With PBE in CP2K 2026.2, we calculate the volumes per atom of 9 crystals that contain phosphorus and list them below. The column of mean atomic mass needs no calculation. We read it off the formula.

| crystal | mean atomic mass (u) | volume per atom (Å³) |
|---|---|---|
| AlBiAsP (Pmm2) | 85.5 | 28.3 |
| AlIn2Sb2P (C2/m) | 88.5 | 27.0 |
| PtPb3P2 (P1) | 146.4 | 26.4 |
| Si3P4 (P6_3/m) | 29.7 | 21.9 |
| Al3AsPN (P3m1) | 33.5 | 18.0 |
| TaNbAs2P2 (Cm) | 80.9 | 17.3 |
| Ni2AsP (Amm2) | 55.8 | 13.7 |
| V6PN2 (P312) | 40.5 | 11.9 |
| B6As2PN3 (P31m) | 24.0 | 9.5 |

The volume per atom and the mean atomic mass mostly go up together in this table. Compare Si3P4 and Ni2AsP. The volume per atom of Si3P4 is larger, 21.9 Å³ against 13.7 Å³, but its mean atomic mass is lower: 29.7 u against 55.8 u. The mean volume per atom comes to 13.1 Å³ for the 3 crystals that contain nitrogen, against 22.4 Å³ for the rest.